Crystals that contain niobium: mean nearest-neighbour distance and density of states near the Fermi level from calculation

This table gathers mean nearest-neighbour distance and density of states near the Fermi level for 7 crystals that contain niobium. All of them came from PBEsol calculations run in the unnamed plane-wave code.

```
crystal          mean nearest-neighbour distance (Å)  DOS within 0.2 eV of the Fermi level (states/eV per atom)
NbGe2Sn (Pmm2)                                 2.623                                                      0.377
HfNb2Si6 (C222)                                2.589                                                      0.228
Nb2VSi6 (C222)                                 2.518                                                      0.446
NbNiSi4 (R-3m)                                 2.348                                                      0.385
ZrTiNbN3 (P3m1)                                2.170                                                      0.395
Ti3Nb2N5 (R-3m)                                2.127                                                      0.414
TiNbVN3 (I4mm)                                 2.060                                                      0.618
```

The highest density of states near the Fermi level belonged to TiNbVN3 (0.618 states/eV per atom), the lowest to HfNb2Si6 (0.228 states/eV per atom). The density of states near the Fermi level and the mean nearest-neighbour distance tended to move in opposite directions in this table. A counterexample came from Nb2VSi6 and ZrTiNbN3: with 0.446 states/eV per atom the density of states near the Fermi level of Nb2VSi6 was higher than the 0.395 states/eV per atom of ZrTiNbN3, but its mean nearest-neighbour distance of 2.518 Å was larger than 2.170 Å.